For this report I calculated the density and band gap of 6 crystals of the CdI2 type with HSE06, using VASP 6.6.1, and the results are collected in the table. The mean atomic mass follows from the formula of each crystal and was not obtained from the calculations.

\begin{tabular}{lrrr}
\hline
crystal & density (g/cm³) & band gap (eV) & mean atomic mass (u) \\
\hline
BeBr2 & 4.37 & 5.4 & 56.3 \\
ZrSe2 & 4.92 & 1.0 & 83.1 \\
MnI2 & 5.02 & 3.5 & 102.9 \\
BeI2 & 5.15 & 3.3 & 87.6 \\
SnSe2 & 5.82 & 1.4 & 92.2 \\
HfTe2 & 7.79 & 0.0 & 144.6 \\
\hline
\end{tabular}

- There is a rough trend in the table. The crystals with a higher mean atomic mass usually also have a higher density.
- For MnI2 and BeI2, the relation is reversed. The mean atomic mass of MnI2 is higher (102.9 u against 87.6 u), but its density is lower (5.02 g/cm³ against 5.15 g/cm³).
- Density is the mean atomic mass divided by the volume per atom. With the mass in u and the volume in Å³, multiplying by 1.6605 gives the density in g/cm³.